Computed effective electron mass and minimum direct gap for crystals that contain indium

We calculated the effective electron mass and minimum direct gap of 9 crystals that contain indium with PBE in VASP and list the results below. Before these calculations, the geometries were relaxed with PBEsol. The mean atomic mass requires no calculation, since the formula alone fixes it.

```
crystal            electron mass (mₑ)  minimum direct gap (eV)  mean atomic mass (u)
ScInO3 (R3c)                     0.40                    2.932                    42
YInO3 (R3c)                      0.39                    2.842                    50
Al2GaInO6 (P-6m2)                0.27                    2.135                    33
GaInS2 (Pmn2_1)                  0.30                    1.801                    62
AlIn2Cu3O6 (C2/m)                0.54                    1.380                    45
GaInS3 (Cc)                      0.22                    1.342                    56
Ca2In2O5 (C2/c)                  0.23                    1.141                    43
Sc3Al2InN6 (C2/m)                0.28                    0.834                    32
InCu7O4 (C2/m)                   0.16                    0.521                    52
```

AlIn2Cu3O6 has the largest effective electron mass in the table, at 0.54 mₑ, and InCu7O4 the smallest, at 0.16 mₑ. Crystals with a larger effective electron mass tend to have a larger minimum direct gap as well. The trend does not hold for AlIn2Cu3O6 relative to YInO3. The effective electron mass is larger for AlIn2Cu3O6 (0.54 mₑ) than for YInO3 (0.39 mₑ), while the minimum direct gap is smaller for AlIn2Cu3O6 (1.380 eV) than for YInO3 (2.842 eV).